### Heat capacity at 300 K, Young's modulus, elastic constant C11 and isotopically pure lattice thermal conductivity at 300 K across crystals that contain sodium

Below are 9 crystals that contain sodium. For each one, the table gives heat capacity at 300 K, Young's modulus, elastic constant C11 and isotopically pure lattice thermal conductivity at 300 K. The values come from PET-OMAD-S calculations in UPET.

```
crystal     structure  isobaric heat capacity at 300 K (J/(K·mol of atoms))  Young's modulus (GPa)  C11 (GPa)  lattice thermal conductivity at 300 K, single isotopes (W/(m K))
NaInSe2          R-3m                                                 24.72                   58.0         81                                                              1.74
NaInS2           R-3m                                                 24.08                   73.0        101                                                              2.59
NaNbO3            R3c                                                 20.21                  136.5        204                                                              3.17
Na2HgO2        I4/mmm                                                 22.51                   69.6         79                                                              4.52
NaTlO2           R-3m                                                 22.80                  100.2        160                                                              4.66
Na2O     antifluorite                                                 23.14                   74.5        106                                                              6.63
NaF         rock salt                                                 23.86                   76.5         98                                                             12.65
NaPN2           I-42d                                                 16.14                  215.5        301                                                             15.33
NaCoO2           R-3m                                                 18.94                  214.3        312                                                             30.88
```

There is a tendency here. A higher isotopically pure lattice thermal conductivity at 300 K mostly means a higher Young's modulus. Compare Na2O with NaNbO3. Na2O has the higher isotopically pure lattice thermal conductivity at 300 K: 6.63 W/(m K) against 3.17 W/(m K). Its Young's modulus is lower, though: 74.5 GPa against 136.5 GPa. The highest isotopically pure lattice thermal conductivity at 300 K in the table belongs to NaCoO2. The lowest belongs to NaInSe2.